Computed values for point defects in crystals that contain titanium: outward shift of the neighbours and maximum shift of a host atom

Below, the outward shift of the neighbours and maximum shift of a host atom of 10 point defects in crystals that contain titanium are shown. These values were obtained from PET-OMAD-S calculations in UPET 0.3.1.

```
crystal,crystal structure,defect,mean outward shift of neighbours (Å),max. shift of a host atom (Å)
TiTaSi4,F222,"Ti vacancy, cell of 35 atoms",-0.03,0.12
ZrTiN2,R-3m,"Ti-on-Zr antisite, cell of 28 atoms",-0.06,0.06
Hf2TiC3,I4/mmm,"C vacancy (next to 2 Hf and 4 Ti), cell of 29 atoms",0.14,0.17
Ti2CN,C2/m,"Ti vacancy (next to 3 C and 3 N), cell of 31 atoms",0.06,0.09
Ti9WGe6,Amm2,"W-on-Ti antisite (site 4 of 4), cell of 32 atoms",0.01,0.12
Ti4Al5Ag,P4/mmm,"Al vacancy (site 1 of 3), cell of 39 atoms",-0.03,0.07
TiSn3Te4S4,R3m,"S vacancy (next to 2 Sn and 1 Ti), cell of 23 atoms",0.23,0.61
TiSnPb2O6,P4mm,"Pb vacancy, cell of 39 atoms",0.12,0.16
Zr2TiPtSi4,Pm,"Ti-on-Zr antisite (site 2 of 2), cell of 32 atoms",-0.07,0.11
TiN,I4/mmm,"N vacancy, +0.75% biaxial strain in the (001) plane, cell of 53 atoms",0.07,0.08
```

Of all entries, the maximum shift of a host atom of the S vacancy in TiSn3Te4S4 is largest (0.61 Å). That of the Ti-on-Zr antisite in ZrTiN2 is smallest (0.06 Å). In most cases, a larger maximum shift of a host atom goes with a larger outward shift of the neighbours. Exceptions may occur. One exception is the Ti vacancy in TiTaSi4 compared with the N vacancy in TiN: the Ti vacancy in TiTaSi4 has the larger maximum shift of a host atom of the two (0.12 Å against 0.08 Å), yet its outward shift of the neighbours is smaller (−0.03 Å against 0.07 Å). The same kind of deviation is also seen when the Ti-on-Zr antisite in Zr2TiPtSi4 is compared with the Al vacancy in Ti4Al5Ag. A larger maximum shift of a host atom is computed for the Ti-on-Zr antisite in Zr2TiPtSi4 (0.11 Å against 0.07 Å). Even so, a smaller outward shift of the neighbours is computed for the Ti-on-Zr antisite in Zr2TiPtSi4 (−0.07 Å) than for the Al vacancy in Ti4Al5Ag (−0.03 Å).